## Computed values for films with (11-20) faces that contain carbon: ionisation energy, electron affinity and band gap

Below, the ionisation energy, electron affinity and band gap of 9 films with (11-20) faces that contain carbon are shown. These values were obtained from PBE+D3(BJ) calculations in CP2K 2026.2. For the structures, an earlier relaxation with PBE was used.

```
crystal          crystal structure             film  ionisation energy (eV)  electron affinity (eV)  band gap (eV)
K2Ge2CS(11-20)                P3m1            7.0 Å                   1.661                    1.24           0.43
GeSn4C3(11-20)                 R3m            7.5 Å                   4.658                    4.26           0.40
Al2Ga2C3(11-20)               R-3m            5.0 Å                   4.719                    4.43           0.29
Si3C(11-20)                   P3m1            6.8 Å                   4.847                    4.65           0.20
In2TeC(11-20)                  R3m            8.0 Å                   4.851                    4.22           0.63
SiPbC2(11-20)                 P3m1            3.4 Å                   4.984                    4.16           0.83
SnC(11-20)                wurtzite  5.4 Å, H-capped                   5.007                    1.98           3.02
Ga2CS(11-20)                   R3m            8.8 Å                   5.021                    4.36           0.66
BaMgC2O6(11-20)               R-3m            7.6 Å                   6.350                    2.56           3.79
```

The ionisation energy and the band gap tend to rise together. A higher ionisation energy is mostly found with a larger band gap. Against this tendency, the band gap of Si3C(11-20) (0.20 eV) is smaller than that of K2Ge2CS(11-20) (0.43 eV), although Si3C(11-20) has a higher ionisation energy (4.847 eV against 1.661 eV).